**Maximum atomic spin moments of crystals that contain chromium**

The values of maximum atomic spin moments shown here for 8 crystals that contain chromium were obtained from calculations with PBEsol, run in FLEUR. All crystals were first relaxed with r2SCAN, and the calculations were then performed on the relaxed structures. The mean atomic mass in the table comes from the formula of each crystal rather than from the calculations.

| crystal | mean atomic mass (u) | max. spin moment of an atom (μB) |
|---|---|---|
| Cr2CoO4 (spinel) | 32.42 | 2.66 |
| TiTa2Cr2C5 (I4/mmm) | 57.38 | 1.77 |
| ZnCr2O4 (spinel) | 33.34 | 2.64 |
| Cr2NiO4 (spinel) | 32.38 | 2.49 |
| ZrHfCrN3 (P3m1) | 60.62 | 2.19 |
| CrAgO2 (R-3m) | 47.97 | 2.68 |
| Cr3NiSb4 (P-3m1) | 87.72 | 3.10 |
| Cr2Pd3Pt5 (Pm) | 139.87 | 2.65 |

No clear connection between mean atomic mass and maximum atomic spin moment can be seen among these crystals. Of all the entries, Cr3NiSb4 reaches the largest maximum atomic spin moment and TiTa2Cr2C5 the smallest, with 3.10 μB and 1.77 μB respectively.